Calculated minimum direct gap and ionisation energy of films with (11-20) faces

A table of 7 films with (11-20) faces is given below, with the minimum direct gap and ionisation energy of each. These quantities were computed with PBEsol, and VASP was used for the calculations. For the relaxation of the crystal structures, which was done before these calculations, PBE had been used.

```json
[
  {"crystal": "LiGaSe2(11-20)", "crystal structure": "R3m", "film": "8.1 Å", "minimum direct gap (eV)": 1.29, "ionisation energy (eV)": 5.8},
  {"crystal": "BP(11-20)", "crystal structure": "R-3m", "film": "8.1 Å", "minimum direct gap (eV)": 0.43, "ionisation energy (eV)": 5.4},
  {"crystal": "LiAlO2(11-20)", "crystal structure": "R-3m", "film": "8.5 Å", "minimum direct gap (eV)": 3.53, "ionisation energy (eV)": 5.9},
  {"crystal": "Al2Ga3P5(11-20)", "crystal structure": "R3m", "film": "3.9 Å", "minimum direct gap (eV)": 2.07, "ionisation energy (eV)": 5.8},
  {"crystal": "SiC(11-20)", "crystal structure": "P-6m2", "film": "6.2 Å", "minimum direct gap (eV)": 0.87, "ionisation energy (eV)": 5.2},
  {"crystal": "BN(11-20)", "crystal structure": "wurtzite", "film": "11.5 Å", "minimum direct gap (eV)": 4.21, "ionisation energy (eV)": 6.7},
  {"crystal": "Al2AsP(11-20)", "crystal structure": "P3m1", "film": "11.9 Å", "minimum direct gap (eV)": 1.61, "ionisation energy (eV)": 5.5}
]
```

In general, the minimum direct gap tends to be larger where the ionisation energy is higher. This is a tendency, not a strict rule. An exception to this tendency is formed by LiGaSe2(11-20) and Al2AsP(11-20). The ionisation energy of LiGaSe2(11-20) is higher (5.8 eV against 5.5 eV), yet its minimum direct gap (1.29 eV) is smaller than that of Al2AsP(11-20) (1.61 eV). The lowest ionisation energy in this set, 5.2 eV, belongs to SiC(11-20), and the highest ionisation energy, 6.7 eV, belongs to BN(11-20).